Comparing crystals of space group P312 by formation energy, density and lattice parameter a

Using LDA in VASP 6.6.1, we calculated the formation energy, density and lattice parameter a of 6 crystals of space group P312, and the results are collected in the table below. The figure for mean atomic mass is no product of the calculations: the formula fixes it.

```
crystal      mean atomic mass (u)  formation energy (eV/atom)  density (g/cm³)  a (Å)
SrNbPS6                        45                       -0.90            3.373   6.14
SrNbAsS6                       50                       -0.83            3.622   6.29
SrNbSbS6                       55                       -0.91            3.781   6.42
SrNbBiS6                       65                       -0.83            4.590   6.90
Al10WMo                        46                       -0.21            5.109   4.85
Ag2SnBiAsS6                    74                       -0.26            5.949   6.43
```

- For lattice parameter a, SrNbBiS6 sits at the upper end of the table with 6.90 Å and Al10WMo at the lower end with 4.85 Å.
- Where the lattice parameter a is larger, the mean atomic mass is usually higher as well.
- The comparison of SrNbPS6 with Al10WMo goes against the trend. With 6.14 Å to 4.85 Å, SrNbPS6 has the larger lattice parameter a, but with 45 u to 46 u, its mean atomic mass is the lower of the two.
- With a lattice parameter a of 6.42 Å, SrNbSbS6 nearly matches Ag2SnBiAsS6 at 6.43 Å, yet the two part company on mean atomic mass, with 55 u and 74 u.
- Where only one element changes, going down a group of the periodic table, the lattice parameter a climbs each time (SrNbPS6 6.14 Å, SrNbAsS6 6.29 Å, SrNbSbS6 6.42 Å, SrNbBiS6 6.90 Å).